### Computed values for crystals that contain zirconium: mean nearest-neighbour distance, formation energy and density

Using VASP with MS2, the mean nearest-neighbour distance, formation energy and density were calculated for 11 crystals that contain zirconium, and the results are gathered in the table.

```
crystal    structure  mean nearest-neighbour distance (Å)  formation energy (eV/atom)  density (g/cm³)
CaZr2PbO6      I-42m                                 2.18                     -3.0347              6.5
ZrHf3N4        Pm-3m                                 2.26                     -1.8577             12.3
ZrTiN2        P4/mmm                                 2.21                     -1.7803              6.4
ZrTa3C4         Cmmm                                 2.23                     -0.6886             12.4
BaZr2PbO6       P4mm                                 2.18                     -3.0547              7.1
ZrHfTi2O8       P422                                 1.93                     -3.4089              6.6
ZrHfN2        P4/mmm                                 2.27                     -1.8627             10.6
ZrCrN2        P4/mmm                                 2.19                     -1.2294              6.7
KLaZrTiO6        I-4                                 2.11                     -3.2906              5.3
Zr3HfN4        Pm-3m                                 2.28                     -1.8708              8.9
ZrTa3C4        Pm-3m                                 2.25                     -0.6691             12.4
```

Looking down the table, the crystals with a higher density mostly show a larger mean nearest-neighbour distance as well. Still, there are departures from the trend, such as ZrTa3C4 (Cmmm) and Zr3HfN4. Here ZrTa3C4 (Cmmm) has the higher density, at 12.4 g/cm³ against 8.9 g/cm³, while its mean nearest-neighbour distance is smaller, at 2.23 Å against 2.28 Å. Of the crystals in the table, 4 contain oxygen. Their mean density is 6.4 g/cm³, against 10.0 g/cm³ for the others.